**Crystals of space group Fm-3m that contain bromine, with calculated lattice parameter a and density**

For 12 crystals of space group Fm-3m that contain bromine, the lattice parameter a and density were calculated with MACE-MPA-0+D3(BJ), using MACE 0.3.16. The results are given in the following table. The column for mean atomic mass is obtained from the formula of each crystal and not from the calculations.

| crystal | a (Å) | mean atomic mass (u) | density (g/cm³) |
|---|---|---|---|
| Rb2PdBr6 | 10.38 | 84.1 | 4.498 |
| K2SeBr6 | 10.50 | 70.7 | 3.649 |
| K2SnBr6 | 10.53 | 75.1 | 3.845 |
| Rb2SnBr6 | 10.67 | 85.5 | 4.209 |
| Cs2SeBr6 | 10.80 | 91.6 | 4.343 |
| Rb2TeBr6 | 10.82 | 86.4 | 4.079 |
| K2CuBiBr6 | 10.90 | 83.0 | 4.256 |
| Cs2LiLaBr6 | 11.22 | 89.1 | 4.191 |
| Cs2SnPbBr6 | 11.76 | 107.1 | 4.373 |
| Cs3ScBr6 | 11.98 | 92.3 | 3.564 |
| Cs3InBr6 | 12.04 | 99.3 | 3.778 |
| Cs3BiBr6 | 12.36 | 108.7 | 3.826 |

As a tendency, the crystals whose lattice parameter a is larger also show a higher mean atomic mass. Against the tendency, K2SnBr6 shows a larger lattice parameter a than Rb2PdBr6 (10.53 Å against 10.38 Å) together with a lower mean atomic mass (75.1 u against 84.1 u). A further exception concerns K2CuBiBr6 and Rb2SnBr6. K2CuBiBr6 has the larger lattice parameter a of the two (10.90 Å against 10.67 Å), yet its mean atomic mass is lower than that of Rb2SnBr6 (83.0 u against 85.5 u). The mean lattice parameter a is 11.69 Å among the 6 crystals that contain caesium and 10.63 Å among the remainder. The lattice parameter a ranges from 10.38 Å for Rb2PdBr6 to 12.36 Å for Cs3BiBr6.